## Calculated Poisson's ratio and Young's modulus of crystals of 5 elements

The values below are Poisson's ratio and Young's modulus of 8 crystals of 5 elements, computed with PET-MAD-S 1.6 as implemented in UPET 0.3.1. The mean atomic mass is not a calculated result but follows from the formula.

```
crystal,Poisson's ratio,Young's modulus (GPa),mean atomic mass (u)
Cd4Hg2Te4SeS (C2),0.3590,35.26,123
ZnAg2GeTe2Se2 (P1),0.3523,41.16,96
AlIn5SbAs3P2 (P1),0.2937,72.26,84
Mg2GeSnAs2P2 (C2),0.2966,70.58,56
AlInCu2SeS3 (P1),0.3328,71.26,56
HfSiGePbO8 (P-1),0.2883,280.41,51
HfSi2Ge2SnN8 (Pm),0.4011,105.72,44
YSc2AlGaN5 (Cm),0.2643,261.62,35
```

Of all entries, HfSiGePbO8 has the highest Young's modulus, 280.41 GPa, and Cd4Hg2Te4SeS the lowest, 35.26 GPa. Where the mean atomic mass is higher, the Young's modulus is usually lower. AlIn5SbAs3P2 has a higher mean atomic mass than Mg2GeSnAs2P2 (84 u against 56 u), yet its Young's modulus is higher: 72.26 GPa against 70.58 GPa. For the 3 crystals that contain selenium, the mean Young's modulus comes to 49.23 GPa. The remaining crystals average 158.12 GPa.